This report covers 16 crystals that contain silver. Their formation energy and volume per atom were obtained from PET-MAD-S 1.6 calculations carried out with UPET. The mean atomic mass is included for reference and is simply worked out from the formula of each crystal.

```
crystal    structure  formation energy (eV/atom)  mean atomic mass (u)  volume per atom (Å³)
AlCu2Ag3        P2/m                        0.06                 79.61                14.905
Zn2AlAg        F-43m                        0.08                 66.40                15.539
Zn2AgAu      Heusler                       -0.16                108.90                15.557
Cu2AgSn          R3m                        0.12                 88.42                15.761
AgPt            R-3m                       -0.05                151.48                16.145
AlAg       CsCl type                        0.05                 67.43                16.590
Ti3Ag           Imm2                        0.10                 62.87                17.116
AgAu            R-3m                       -0.04                152.42                17.578
Mg2CdAg3       P-3m1                       -0.17                 80.77                18.191
Ag3Sn           Imm2                        0.04                110.58                18.969
In2Ag         I4/mcm                       -0.04                112.50                22.513
Ag2GePbS4       Aem2                       -0.30                 77.98                24.766
Ag3AsSe4       I-42m                       -0.10                 89.30                26.191
AgInTe2         R-3m                       -0.28                119.47                27.307
K4AgAuP2          Cm                       -0.54                 65.40                27.834
Cs2AgBiI6      Fm-3m                       -1.16                134.41                44.204
```

If you compare two crystals from the table, the one with the larger volume per atom usually has the lower formation energy. An example that breaks the trend is Ag3Sn, which has a larger volume per atom than Zn2AgAu (18.969 Å³ and 15.557 Å³) but a formation energy that is higher (0.04 eV/atom and -0.16 eV/atom). A further exception is Cu2AgSn compared with AlCu2Ag3: Cu2AgSn has the larger volume per atom (15.761 Å³ against 14.905 Å³), yet its formation energy is higher (0.12 eV/atom against 0.06 eV/atom). For the 3 crystals that contain aluminium, the volume per atom averages 15.678 Å³, compared with 22.472 Å³ for all the others.